This entry holds the effective electron mass and minimum direct gap of 7 crystals of two elements, as calculated with revPBE in PySCF. Structural relaxation was done beforehand with PBEsol. The mean atomic mass column comes from the formulas, not from the calculations.

<table>
<tr><th>crystal</th><th>electron mass (mₑ)</th><th>minimum direct gap (eV)</th><th>mean atomic mass (u)</th></tr>
<tr><td>ZnTe (zinc blende)</td><td>0.095</td><td>1.410</td><td>96.5</td></tr>
<tr><td>ZnSe (zinc blende)</td><td>0.106</td><td>1.432</td><td>72.2</td></tr>
<tr><td>ZnS (zinc blende)</td><td>0.183</td><td>2.292</td><td>48.7</td></tr>
<tr><td>BaTe (rock salt)</td><td>0.284</td><td>1.942</td><td>132.5</td></tr>
<tr><td>BAs (zinc blende)</td><td>0.295</td><td>3.329</td><td>42.9</td></tr>
<tr><td>AlAs (zinc blende)</td><td>0.318</td><td>2.012</td><td>51.0</td></tr>
<tr><td>CsCl (CsCl type)</td><td>0.435</td><td>5.479</td><td>84.2</td></tr>
</table>

The effective electron mass is largest for CsCl, with 0.435 mₑ, and smallest for ZnTe, with 0.095 mₑ. There is a tendency for effective electron mass and minimum direct gap to go up together, with some exceptions. BaTe and ZnS go against this tendency. BaTe has the larger effective electron mass (0.284 mₑ against 0.183 mₑ), yet its minimum direct gap is smaller (1.942 eV against 2.292 eV).